## Crystals that contain germanium: minimum direct gap, shear modulus and transverse speed of sound

Calculations with PBE in the unnamed code provided the minimum direct gap, shear modulus and transverse speed of sound for the 16 crystals that contain germanium in the following table.

```
crystal        structure  minimum direct gap (eV)  shear modulus (GPa)  transverse speed of sound (km/s)
SiGe                Imm2                    1.144                55.47                               3.8
Ag4GeCS6              Cm                    0.628                 7.27                               1.3
Zn4SiGeSn2O12         R3                    1.487                87.75                               3.7
Ge4Te2SeS           P2/m                    0.224                41.76                               2.7
SiGeO4              Cmmm                    2.716               157.15                               5.5
MgGeAs2           Pna2_1                    0.642                24.81                               2.5
SiGe5N8              I-4                    2.002               106.29                               4.5
GeO2              rutile                    1.227               123.00                               4.6
K2Li2GeSe4          Fddd                    1.351                 9.72                               1.7
GeSnTeSe             R3m                    0.431                20.94                               1.9
Na4SiGeO6             Cm                    3.553                30.90                               3.3
GeO2              P3_221                    3.295                25.74                               2.5
Ge3N4             P6_3/m                    1.822                78.87                               3.9
Hf5GeN8               Pm                    1.352                45.08                               2.3
Zr3GeO8             P2/m                    2.265                94.38                               4.2
Si4Ge5Sn           I-4m2                    0.282                48.67                               3.4
```

At 5.5 km/s, the transverse speed of sound of SiGeO4 is the highest in the table, while Ag4GeCS6 has the lowest, 1.3 km/s. In general, a higher shear modulus goes with a higher transverse speed of sound in this table, though not in every case. Compared with Na4SiGeO6, Hf5GeN8 has the higher shear modulus (45.08 GPa against 30.90 GPa), but its transverse speed of sound, 2.3 km/s, is lower than the 3.3 km/s of Na4SiGeO6.